Point defects in crystals that contain platinum: substitution energy and change in volume per atom

This table holds substitution energy and change in volume per atom of 18 point defects in crystals that contain platinum. None of it is measured. I calculated everything with PET-OMAD-S in UPET.

| crystal | crystal structure | defect | substitution energy (eV) | change in volume (%) |
|---|---|---|---|---|
| Pt2W | Immm | Ta-doped, cell of 27 atoms | −1.30 | 0.4 |
| CaPt2 | cubic Laves | Zn-doped, cell of 24 atoms | 0.19 | −0.2 |
| CaZrPt6 | P4/mmm | Sc-doped, cell of 32 atoms | 0.27 | −0.4 |
| PtTe2 | CdI2 type | Br-doped, cell of 27 atoms | 0.31 | −0.2 |
| HfPt3 | P6_3/mmc | Y-doped, cell of 32 atoms | 0.34 | 0.7 |
| Al4CuPt | I422 | Sn-doped, cell of 24 atoms | 0.50 | 2.0 |
| HgPt2Se3 | P-3m1 | In-doped, cell of 36 atoms | 0.54 | 1.6 |
| In2Pt | antifluorite | Pb-doped, cell of 24 atoms | 0.57 | 0.9 |
| PtS | P4_2/m | Cu-doped, cell of 32 atoms | 0.57 | −0.2 |
| Ni3Pd2Pt3Si4 | Pm | Ge-doped, cell of 24 atoms | 0.83 | 1.0 |
| NiPt4Mo2Si5 | Pm | Sb-doped, cell of 24 atoms | 0.84 | 2.4 |
| AlCuPt2 | P4/mmm | Ga-doped, cell of 32 atoms | 0.87 | 0.2 |
| Pt2Si | P31m | Ge-doped, cell of 27 atoms | 1.03 | 0.7 |
| NiPt4Si5 | P3m1 | Au-doped, cell of 30 atoms | 1.12 | 0.7 |
| InPt7 | Fm-3m | Ag-doped, cell of 32 atoms | 1.36 | −0.5 |
| Pt4SiGe | C2/m | In-doped, cell of 24 atoms | 1.81 | 3.0 |
| NiPtIr2Si4 | Pm | Zn-doped, cell of 32 atoms | 1.83 | −0.3 |
| ZrPtSi2 | Pmn2_1 | Zn-doped, cell of 32 atoms | 1.93 | 0.0 |

In this table the substitution energy does not follow the change in volume per atom in any clear way. In-doped Pt4SiGe has the largest change in volume per atom in the table, 3.0 %. Ag-doped InPt7 has the smallest, −0.5 %. Defect energies are for neutral defects, with atoms exchanged with the pure elements.